Scope: 11 crystals of four elements. Quantities: density and formation energy. All were calculated with PBEsol in VASP.

```
crystal,structure,density (g/cm³),formation energy (eV/atom)
GaIn2SbN4,P3m1,6.55,0.13
Nb2CoNiSi2,R-3m,6.63,-0.19
CrSnPb2S6,Amm2,5.09,-0.35
Zn3Cd3Te5Se,Cm,5.77,-0.39
HfTiSiGe,Pmma,8.37,-0.53
Hf2W2PbS6,P4/mmm,8.85,-0.71
Ta4WMo3N8,C2/m,13.26,-0.89
LiTl2BiCl6,P4/mmm,4.82,-1.13
Hf2TiVO8,Cm,6.19,-3.16
Ba4Hf3NbO12,Im-3m,8.03,-3.34
Sr2HfTiO6,Pmm2,6.40,-3.36
```

In this table the formation energy and the density show no clear relation. The density of Ta4WMo3N8 is the highest in the set (13.26 g/cm³). The density of LiTl2BiCl6 is the lowest (4.82 g/cm³).